Computed values of the distance to the site's neighbours and change in volume per atom are given for 9 point defects in crystals that contain oxygen. We used MACE-MPA-0 within MACE 0.3.16.

| crystal | crystal structure | defect | mean distance to neighbours (Å) | change in volume (%) |
|---|---|---|---|---|
| CdSnO3 | R32 | Al-doped, cell of 30 atoms | 2.0328 | −3.16 |
| SrTaNO2 | C2/m | La-doped, cell of 40 atoms | 2.8438 | −0.30 |
| TiZn2O4 | P4_122 | Cu-doped, cell of 28 atoms | 2.0002 | −0.15 |
| SrRuP2O8 | C2/m | 3.12% N | 1.6374 | −0.04 |
| SrTiO3 | cubic perovskite | 25% Lu | 2.7379 | 0.00 |
| Zn2GeSnO6 | R3 | In-doped, cell of 40 atoms | 2.1006 | 1.95 |
| ZrHfO4 | I-4m2 | 25% F | 2.1571 | 2.96 |
| Si3GeO8 | P-4 | Ga-doped, cell of 24 atoms | 1.8320 | 3.23 |
| SiO2 | I-42d | 25% Bi | 2.1544 | 4.35 |

The change in volume per atom spans from −3.16 % for Al-doped CdSnO3 to 4.35 % for SiO2 with 25% Bi. The table gives no clear link between the change in volume per atom and the distance to the site's neighbours.